## The density of states near the Fermi level, net spin moment per atom and degree of spin polarisation near the Fermi level of crystals that contain iron

This table covers 11 crystals that contain iron. Their density of states near the Fermi level, net spin moment per atom and degree of spin polarisation near the Fermi level were obtained from calculations with LAK in VASP. A relaxation with PBEsol preceded these calculations and supplied the crystal structures. The column for mean atomic mass reflects only the formula of each crystal, not any calculated property.

| crystal | structure | mean atomic mass (u) | DOS within 0.2 eV of the Fermi level (states/eV per atom) | net moment per atom (μB) | degree of spin polarisation (%) |
|---|---|---|---|---|---|
| MnFePt6 | P4/mmm | 160 | 0.448 | 1.259 | 10.4 |
| MnFeNi3Pt3 | Pmm2 | 109 | 0.352 | 1.341 | 19.4 |
| Fe2CoNi2Pd3 | Amm2 | 76 | 0.427 | 1.364 | 48.9 |
| Fe4Co3Pd | P4/mmm | 63 | 0.351 | 2.210 | 32.8 |
| MnFe2CoGe2 | P3m1 | 62 | 0.548 | 1.335 | 17.9 |
| MnFeNi6 | P4/mmm | 58 | 0.340 | 1.380 | 25.1 |
| FeCo | R-3m | 57 | 0.718 | 2.284 | 67.7 |
| AlFe3Ge | Pm-3m | 53 | 0.783 | 1.321 | 61.8 |
| ZnFe3C | Pm-3m | 49 | 0.681 | 1.412 | 59.4 |
| MnFe2Si | Heusler | 49 | 0.918 | 1.529 | 24.7 |
| FeO | rock salt | 36 | 0.568 | 2.000 | 100.0 |

Where the mean atomic mass is higher, the density of states near the Fermi level is usually lower. Take MnFePt6 and MnFeNi6. The mean atomic mass of MnFePt6 is higher, 160 u against 58 u, but its density of states near the Fermi level, 0.448 states/eV per atom, is higher than that of MnFeNi6, 0.340 states/eV per atom. The density of states near the Fermi level ranges from 0.340 states/eV per atom for MnFeNi6 to 0.918 states/eV per atom for MnFe2Si. Although their mean atomic mass is almost equal (58 u for MnFeNi6, 57 u for FeCo), the two crystals differ markedly in density of states near the Fermi level, with 0.340 states/eV per atom and 0.718 states/eV per atom. The 3 crystals that contain nickel have a mean density of states near the Fermi level of 0.373 states/eV per atom. For the others, the mean is 0.627 states/eV per atom.